**Minimum direct gap, mean nearest-neighbour distance and minimum optical phonon frequency for a set of crystals of 5 elements**

This section reports the minimum direct gap, mean nearest-neighbour distance and minimum optical phonon frequency of 8 crystals of 5 elements. The values were computed at the r2SCAN level using VASP.

```
crystal	structure	minimum direct gap (eV)	mean nearest-neighbour distance (Å)	min. optical phonon at Γ (cm⁻¹)
AlGaIn2AsP3	Cm	1.287	2.4382	53
AlGaIn2Sb3As	Cm	0.383	2.6079	41
CdCuAgSiSe4	I-4	0.658	2.4039	35
Cu2HgSiTe3S	Cm	0.374	2.4159	26
Ag2HgSiTe3S	Cm	0.634	2.4603	23
CdAgAuSiSe4	I-4	0.361	2.4290	-27
BaSrTiSnO6	Pmmm	3.298	2.1549	-223
KHfTiBiO6	F-43m	1.716	2.1320	-263
```

In general, the minimum optical phonon frequency rises with the mean nearest-neighbour distance, though not in every case. The tendency does not hold for Ag2HgSiTe3S and CdCuAgSiSe4: Ag2HgSiTe3S has the larger mean nearest-neighbour distance, 2.4603 Å against 2.4039 Å, but a lower minimum optical phonon frequency, 23 cm⁻¹ against 35 cm⁻¹. The minimum optical phonon frequency ranges from -263 cm⁻¹ for KHfTiBiO6 to 53 cm⁻¹ for AlGaIn2AsP3.

A negative value in this table denotes an imaginary phonon frequency. An imaginary frequency indicates that the structure is not stable in this form. The calculations leave open whether all of these crystals can be made. Some exist only on paper.